# Results for point defects in crystals that contain sulfur: substitution energy and change in volume per atom

For 9 point defects in crystals that contain sulfur, the table gives the substitution energy and change in volume per atom. The values come from calculations with PBEsol, carried out in VASP 6.6.1.

| crystal | crystal structure | defect | substitution energy (eV) | change in volume (%) |
|---|---|---|---|---|
| CdSnS3 | R32 | Zn-doped, cell of 40 atoms | -0.1 | -1.149 |
| Te2S | C2 | As-doped, cell of 24 atoms | 0.2 | -2.708 |
| ZnHgSeS | Pmm2 | Cu-doped, cell of 32 atoms | 0.3 | -2.603 |
| MgHg2Te2S | P3m1 | Ga-doped, cell of 24 atoms | 1.2 | 0.161 |
| Pb2SeS | R-3m | P-doped, cell of 28 atoms | 1.4 | -1.808 |
| InAgSeS | R3m | Bi-doped, cell of 28 atoms | 1.6 | 2.942 |
| MgZn3SeS3 | R3m | In-doped, cell of 32 atoms | 1.6 | 2.853 |
| Mg2HgSeS2 | P3m1 | Bi-doped, cell of 24 atoms | 1.9 | 1.354 |
| ScS | rock salt | Br-doped, cell of 32 atoms | 2.0 | 1.509 |

Among these crystals, Br-doped ScS reaches the highest substitution energy. The crystal with the lowest substitution energy is Zn-doped CdSnS3. The change in volume per atom broadly follows the substitution energy. The tendency does not hold for Cu-doped ZnHgSeS and Zn-doped CdSnS3. Although the substitution energy is higher for Cu-doped ZnHgSeS, at 0.3 eV compared with -0.1 eV, its change in volume per atom of -2.603 % is smaller than the -1.149 % of Zn-doped CdSnS3. Of the crystals in the table, 3 contain magnesium. Their substitution energy averages 1.6 eV, against 0.9 eV for the others. The defects are taken as neutral. Any atom added or removed is exchanged with its pure element.